For 6 crystals that contain zirconium, the effective electron mass and band gap were calculated at the LDA level in VASP. The results are tabulated below. The geometries used were taken from prior relaxations with PBE. The mean atomic mass column was taken from the formula, not from the calculations. Calculations of this kind did not show whether all of these crystals could be synthesised, and some were known only as hypothetical structures.

```
crystal                 electron mass (mₑ)  mean atomic mass (u)  band gap (eV)
ZrO2 (Pbcn)                          1.372                    41            4.2
Sr2ZrSnO6 (C2/m)                     0.497                    48            3.7
ZrHfGe2O8 (P2)                       0.635                    45            3.2
Sr4ZrHfTi2O12 (I4/mmm)               0.619                    45            2.2
ZrTi2Pb3O9 (P4mm)                    0.945                    64            1.7
Zr3TiSe8 (Amm2)                      1.138                    79            0.4
```

- ZrO2 came out with the largest band gap, 4.2 eV. At the other end, Zr3TiSe8 gave 0.4 eV.
- In most cases, the crystals with the higher mean atomic mass showed the smaller band gap.
- The trend did not hold for Sr2ZrSnO6 compared with Sr4ZrHfTi2O12. Although Sr2ZrSnO6 had the higher mean atomic mass (48 u versus 45 u), its band gap (3.7 eV) was larger than that of Sr4ZrHfTi2O12 (2.2 eV).
- A mean band gap of 1.4 eV was found for the 3 crystals that contain titanium, compared with 3.7 eV for the remainder.